**Crystals that contain barium: Debye temperature and volume per atom**

Here are 10 crystals that contain barium. Their Debye temperature and volume per atom were calculated with PBEsol in SIESTA. Mean atomic mass comes straight from the formula, not from the calculations.

```
crystal                    elastic Debye temperature (K)  mean atomic mass (u)  volume per atom (Å³)
BaSrPb4 (P2/m)                                     143.0                 175.6                35.404
BaHg2P2 (P-3m1)                                    200.7                 120.1                24.849
BaSrAsCl (P4/mmm)                                  231.2                  83.8                31.767
Ba2YBiO6 (Fm-3m)                                   428.5                  66.9                15.975
Ba2YTaO6 (Fm-3m)                                   468.9                  64.1                14.919
Ba2TiPbO6 (Fm-3m)                                  477.0                  62.6                14.190
BaGe2PbO6 (Fm-3m)                                  539.0                  58.6                11.905
BaZrO3 (cubic perovskite)                          537.9                  55.3                14.689
Ba2YNbO6 (Fm-3m)                                   499.6                  55.2                14.896
BaFeO3 (cubic perovskite)                          564.7                  48.2                11.875
```

BaFeO3 has the highest Debye temperature (564.7 K), BaSrPb4 the lowest (143.0 K). Where the mean atomic mass is higher, the Debye temperature is mostly lower. One exception is BaGe2PbO6. Its mean atomic mass is higher than that of Ba2YNbO6 (58.6 u vs 55.2 u), but its Debye temperature is higher (539.0 K vs 499.6 K).